**Crystals that contain tungsten: formation energy and mean nearest-neighbour distance**

Listed below are 12 crystals that contain tungsten with their formation energy and mean nearest-neighbour distance, as calculated with PBEsol in the unnamed code.

| crystal | formation energy (eV/atom) | mean nearest-neighbour distance (Å) |
|---|---|---|
| Al5W (P6_322) | -0.1591 | 2.74 |
| Ta3WMo2 (Amm2) | -0.0927 | 2.71 |
| Zr2Cr2ReW (C2/m) | -0.1695 | 2.71 |
| Re3W (P4/mmm) | 0.2107 | 2.69 |
| W7Mo (P-4m2) | 0.0882 | 2.59 |
| AlW2N (P6_3/mmc) | -0.1029 | 2.32 |
| TiWSiC (Pmm2) | -0.2047 | 2.28 |
| V3Al2WC2 (P3m1) | -0.4664 | 2.19 |
| NbWC2 (Imm2) | -0.2190 | 2.19 |
| V3WSi2C2 (P3m1) | -0.4848 | 2.16 |
| TaWO4 (P-42_1m) | -2.3074 | 1.99 |
| NbV2WO8 (Imm2) | -2.3872 | 1.95 |

Of the crystals listed, Al5W had the largest mean nearest-neighbour distance, 2.74 Å, and NbV2WO8 had the smallest mean nearest-neighbour distance, 1.95 Å. The crystals with the higher formation energy generally also had the larger mean nearest-neighbour distance. An exception was Re3W: its formation energy of 0.2107 eV/atom was higher than the -0.1591 eV/atom of Al5W, yet its mean nearest-neighbour distance, 2.69 Å, was smaller than that of Al5W, 2.74 Å.